### Crystals that contain germanium and their calculated mean nearest-neighbour distance and Young's modulus

The mean nearest-neighbour distance and Young's modulus of the 10 crystals that contain germanium in the following table are calculated values, obtained with LDA as implemented in CP2K.

| crystal | structure | mean nearest-neighbour distance (Å) | Young's modulus (GPa) |
|---|---|---|---|
| La2GeBr2 | R-3m | 3.0313 | 40.45 |
| GeSn2Te4 | C2/m | 2.9288 | 42.49 |
| CaGe2 | P6_3mc | 2.6512 | 94.16 |
| GaInGe2Te6 | P312 | 2.5976 | 39.29 |
| Si3Ge | P-4m2 | 2.3462 | 156.09 |
| Si3Ge | P2/m | 2.3395 | 155.43 |
| Si5Ge | P3m1 | 2.3376 | 157.08 |
| GeC | wurtzite | 1.9477 | 398.25 |
| ZrGeO4 | Cmmm | 1.9223 | 288.36 |
| GeSnO4 | Cmmm | 1.9053 | 291.06 |

Of all the crystals in the table, GeC shows the highest Young's modulus (398.25 GPa) and GaInGe2Te6 the lowest (39.29 GPa). The mean nearest-neighbour distance and the Young's modulus tend to move in opposite directions: where the mean nearest-neighbour distance is larger, the Young's modulus is mostly lower. This is not without exceptions. GeSn2Te4, whose mean nearest-neighbour distance of 2.9288 Å is larger than that of GaInGe2Te6 (2.5976 Å), has a Young's modulus of 42.49 GPa, which is higher than the 39.29 GPa of GaInGe2Te6.